This table holds calculated Grüneisen parameter, elastic constant C12 and linear thermal expansion coefficient at 300 K for 10 crystals with the zinc-blende structure. The method is PBE, the program VASP.

| crystal | Grüneisen parameter at 300 K | C12 (GPa) | linear thermal expansion at 300 K (×10⁻⁶/K) |
|---|---|---|---|
| BN | 0.856 | 170 | 1.8 |
| SiC | 0.735 | 127 | 2.5 |
| AlN | 0.808 | 150 | 3.3 |
| BAs | 0.828 | 65 | 4.3 |
| ZnO | 0.656 | 116 | 4.6 |
| AlSb | 0.586 | 36 | 5.0 |
| InP | 0.706 | 46 | 5.7 |
| CdS | 0.618 | 47 | 5.7 |
| ZnS | 0.886 | 55 | 7.9 |
| ZnSe | 0.890 | 45 | 8.7 |

The highest elastic constant C12 in the table belongs to BN, 170 GPa, the lowest to AlSb, 36 GPa. Crystals with a higher elastic constant C12 mostly have a smaller linear thermal expansion coefficient at 300 K.

Compare ZnS with AlSb: elastic constant C12 55 GPa against 36 GPa, linear thermal expansion coefficient at 300 K 7.9 ×10⁻⁶/K against 5.0 ×10⁻⁶/K. The elastic constant C12 of ZnS is higher, and still its linear thermal expansion coefficient at 300 K is larger. The series ZnO 116 GPa, ZnS 55 GPa, ZnSe 45 GPa replaces one element by the next in its group, and each step lowers the elastic constant C12.